What follows are the calculated distance to the site's neighbours and change in volume per atom of 21 point defects in crystals that contain arsenic. The method was PBEsol, and the program was VASP.

| crystal | crystal structure | defect | mean distance to neighbours (Å) | change in volume (%) |
|---|---|---|---|---|
| GaInAsN | P3m1 | Ge-doped, +2.4% biaxial strain in the (0001) plane, cell of 36 atoms | 2.5355 | 1.6 |
| Ga2AsP | Cm | 5.56% Sn | 2.5583 | 1.6 |
| NbAs2 | C2/m | 4.17% Si | 2.6328 | -0.4 |
| NaZnAs | P4/nmm | 12.5% Te, +2.25% biaxial strain in the (001) plane | 2.8331 | 1.0 |
| Ga6InSb5As2 | R3m | 5.56% Cd | 2.7268 | 0.5 |
| Hf2SiAs3 | P-4m2 | 12.5% Zr | 2.7904 | 0.3 |
| Ga8As7P | Pm | 6.25% Ge | 2.4965 | 0.8 |
| AlIn4As3P2 | R3m | Sn-doped, cell of 30 atoms | 2.6444 | 1.1 |
| Al3Ga4As6P | R3m | 25% Ge | 2.4133 | 1.2 |
| AlGa2As3 | Cm | 16.7% S | 2.4249 | -0.2 |
| GaIn5As2N4 | P31m | Se-doped, cell of 36 atoms | 2.6213 | 0.5 |
| Al2In5Sb2As5 | R3m | 25% Si | 2.5528 | 0.0 |
| Ga3AgAs2Se2 | P-4m2 | In-doped, cell of 32 atoms | 2.5990 | 1.4 |
| Ga5Sb4As | R3m | 25% Te | 2.7165 | 3.4 |
| AlInAs2 | R3m | Ga-doped, cell of 32 atoms | 2.5043 | -0.1 |
| Al5Sb4As | R3m | Si-doped, cell of 40 atoms | 2.4446 | -1.3 |
| In8Sb3As2P3 | Pm | 12.5% Pb | 2.8391 | 2.4 |
| In5As2P3 | Imm2 | Sn-doped, cell of 30 atoms | 2.6224 | 1.1 |
| Ba3AsN | Pm-3m | 12.5% Te | 3.8769 | 0.3 |
| Mg2AsBr | R3m | 25% S | 2.4976 | -1.1 |
| Al2In2Sb3As | Pmm2 | 25% Ti | 2.6864 | -1.4 |

The change in volume per atom spans a range from -1.4 % for Al2In2Sb3As with 25% Ti to 3.4 % for Ga5Sb4As with 25% Te. The change in volume per atom and the distance to the site's neighbours do not follow each other in any obvious way. The 6 crystals that contain phosphorus have a mean change in volume per atom of 1.4 %. The others average 0.3 %.